**The minimum optical phonon frequency, maximum zone-centre phonon frequency without LO shift and minimum direct gap of crystals that contain zinc**

In this table you will find 8 crystals that contain zinc. I computed their minimum optical phonon frequency, maximum zone-centre phonon frequency without LO shift and minimum direct gap with PBEsol, running GPAW. One column differs from the others: the mean atomic mass is given by the formula, not by the calculations.

\begin{tabular}{lrrrr}
\hline
crystal & min. optical phonon at Γ (cm⁻¹) & mean atomic mass (u) & max. phonon at Γ, no LO shift (cm⁻¹) & minimum direct gap (eV) \\
\hline
ZnCdSe2 (R3m) & 41.13 & 83.93 & 212 & 0.6 \\
Zn3Se2S (I-4m2) & 64.79 & 64.36 & 297 & 1.5 \\
Zn2TeS (P6\_3mc) & 33.82 & 72.60 & 324 & 0.3 \\
Zn6TeSe3S2 (P3m1) & 30.64 & 68.41 & 325 & 0.3 \\
K2ZnF4 (I4/mmm) & 98.55 & 31.37 & 419 & 5.7 \\
HfZnO3 (R-3) & 109.17 & 58.37 & 660 & 4.2 \\
SrZnH2F2 (Cmmm) & -1030.05 & 32.17 & 1274 & 0.7 \\
MgZnH2F2 (Cmmm) & -558.25 & 21.62 & 1471 & 0.8 \\
\hline
\end{tabular}

As a rough rule, the higher the mean atomic mass, the smaller the minimum direct gap, with some exceptions. Not every pair fits. For Zn3Se2S and SrZnH2F2 the mean atomic mass is 64.36 u and 32.17 u, the minimum direct gap 1.5 eV and 0.7 eV, so Zn3Se2S has the larger minimum direct gap in spite of its higher mean atomic mass. A word on the signs in the table: a negative frequency is my shorthand for an imaginary one, and an imaginary frequency means the structure is not stable as it stands.